Comparison of elastic constant C33 and transverse speed of sound across crystals that contain tin

The table lists the elastic constant C33 and transverse speed of sound of 12 crystals that contain tin, calculated with PBEsol in the unnamed code.

```
crystal    structure  C33 (GPa)  transverse speed of sound (km/s)
Ge2SnN4          R3m      430.8                              4.27
Si3Sn           P3m1      169.1                              3.37
V2SnC       P6_3/mmc      272.1                              3.35
In2Ni3Sn       P-6m2      237.8                              2.61
ZrHfSn         P-62m      148.9                              2.40
MnNiSn      P6_3/mmc      246.3                              2.32
Sn2TeSe         R-3m       72.6                              2.20
MgSn2Sb2        R-3m       59.4                              2.00
Cu3Ag3Sn2      P-6m2      169.7                              1.90
SnPb6Te7        R-3m       65.6                              1.86
CuAgSn           R3m      145.9                              1.54
AgSn3          P-6m2      102.2                              1.07
```

- The transverse speed of sound ranges from 1.07 km/s for AgSn3 to 4.27 km/s for Ge2SnN4.
- Where the transverse speed of sound is higher, the elastic constant C33 is mostly higher too.
- An exception is Si3Sn. With a higher transverse speed of sound than MnNiSn (3.37 km/s and 2.32 km/s), it has the lower elastic constant C33 (169.1 GPa and 246.3 GPa).
- For the 3 entries that contain silver, the mean transverse speed of sound comes to 1.50 km/s. For the rest it is 2.71 km/s.